### Crystals that contain mercury and their Young's modulus, bulk modulus and elastic constant C44

This page gathers Young's modulus, bulk modulus and elastic constant C44 for 10 crystals that contain mercury. None of these numbers are measured. They come from PET-OMat-S calculations run in UPET 0.3.1.

```
crystal            Young's modulus (GPa)  bulk modulus (GPa)  C44 (GPa)
MgCd3Hg3Te7 (R3m)                  34.99                33.3      11.49
Ga2HgS4 (I-4)                      54.43                36.5      29.86
Hg3As2 (Pn-3m)                      5.89                41.7       1.55
GaHgRe2 (P4/mmm)                   79.55                42.1      51.19
HgCdSe2 (P3m1)                     39.76                42.2      12.95
HgCdSe2 (R3m)                      38.96                42.6      12.52
ZnHg3Se3S (R3m)                    44.87                45.5      14.14
BeCdHgSe3 (P3m1)                   43.92                48.9      15.19
MgHgS2 (R3m)                       47.23                51.9      15.16
ScVHg (I4mm)                       88.65                90.9      60.09
```

If you compare pairs of crystals, the one with the higher Young's modulus mostly also has the higher elastic constant C44. Compare ZnHg3Se3S with BeCdHgSe3: ZnHg3Se3S has a higher Young's modulus (44.87 GPa versus 43.92 GPa), and still its elastic constant C44 of 14.14 GPa is lower than the 15.19 GPa of BeCdHgSe3. The elastic constant C44 ranges from 1.55 GPa for Hg3As2 up to 60.09 GPa for ScVHg.